## Mean nearest-neighbour distance, density of states near the Fermi level and density in a set of elemental crystals

This table covers 18 elemental crystals. For each crystal it gives the mean nearest-neighbour distance, density of states near the Fermi level and density. The values come from calculations with WC, run in Quantum ESPRESSO.

| crystal | mean nearest-neighbour distance (Å) | DOS within 0.2 eV of the Fermi level (states/eV per atom) | density (g/cm³) |
|---|---|---|---|
| Re (hcp) | 2.7372 | 0.791 | 21.1 |
| Ir (Fd-3m) | 2.6753 | 1.748 | 20.9 |
| Ta (bcc) | 2.8472 | 1.317 | 16.9 |
| Ru (hcp) | 2.6386 | 0.800 | 12.5 |
| Ni (hcp) | 2.4448 | 1.991 | 9.4 |
| Co (Fd-3m) | 2.3983 | 1.158 | 8.9 |
| Cu (Fd-3m) | 2.4706 | 0.326 | 8.8 |
| Sn (bcc) | 3.2387 | 0.573 | 7.5 |
| Sn (hcp) | 3.2902 | 0.515 | 7.5 |
| Zn (hcp) | 2.5759 | 0.184 | 7.5 |
| Sb (Pm-3m) | 3.0730 | 0.503 | 7.0 |
| Zr (hcp) | 3.1546 | 1.028 | 6.7 |
| Sn (diamond) | 2.8256 | 0.066 | 5.7 |
| Ge (diamond) | 2.4578 | 0.022 | 5.3 |
| Ti (P6/mmm) | 2.6726 | 0.957 | 4.8 |
| Ti (hcp) | 2.8421 | 1.060 | 4.7 |
| Si (I4_1/amd) | 2.4976 | 0.362 | 3.1 |
| Na (bcc) | 3.6345 | 0.462 | 1.0 |

No clear link between the density and the mean nearest-neighbour distance appears in this table. The mean nearest-neighbour distance ranges from 2.3983 Å for Co to 3.6345 Å for Na.